Collected here are the distance to the site's neighbours, gap between filled and empty levels and change in volume per atom of 12 point defects in crystals that contain oxygen. None of the values is taken from experiment, since each was obtained in a PBEsol calculation with the unnamed code.

\begin{tabular}{lrrrrr}
\hline
crystal & crystal structure & defect & mean distance to neighbours (Å) & gap between filled and empty levels (eV) & change in volume (\%) \\
\hline
GaInO3 & P6\_3/mmc & 7.14\% Al & 1.8783 & 1.555 & -0.39 \\
YAlO3 & R32 & 2.38\% N & 2.0887 & 0.612 & 0.29 \\
Y2O3 & P-3m1 & Cd-doped, cell of 45 atoms & 2.5145 & 0.000 & 0.51 \\
V2Mn2O7 & C2/m & Ru-doped, cell of 33 atoms & 1.8482 & 0.000 & 0.52 \\
ScAlIn2O6 & R3 & Zn-doped, cell of 40 atoms & 2.0778 & 0.000 & 1.34 \\
Cs6Cl4O & R-3c & Te-doped, cell of 44 atoms & 3.7115 & 0.000 & 1.93 \\
AlGa3O6 & Cm & In-doped, cell of 30 atoms & 2.0141 & 2.363 & 2.40 \\
GdTaO4 & C2/c & 12.5\% F & 2.1314 & 0.088 & 2.55 \\
ZnO & zinc blende & Sn-doped, cell of 32 atoms & 2.1533 & 0.913 & 2.97 \\
CrBO3 & R-3c & Sn-doped, cell of 40 atoms & 2.0673 & 0.000 & 3.63 \\
Mg2SiO4 & Cmc2\_1 & Sb-doped, cell of 42 atoms & 2.1010 & 0.030 & 5.26 \\
NiO & R-3m & Pb-doped, cell of 28 atoms & 2.3890 & 0.107 & 6.01 \\
\hline
\end{tabular}

A close match in distance to the site's neighbours between GaInO3 with 7.14% Al and Ru-doped V2Mn2O7, 1.8783 Å compared with 1.8482 Å, does not carry over to the gap between filled and empty levels, which is 1.555 eV for the former and 0.000 eV for the latter. No evident connection between the distance to the site's neighbours and the gap between filled and empty levels can be read from the table. Averaged over the 3 crystals that contain aluminium, the gap between filled and empty levels comes to 0.992 eV, compared with 0.299 eV for the others.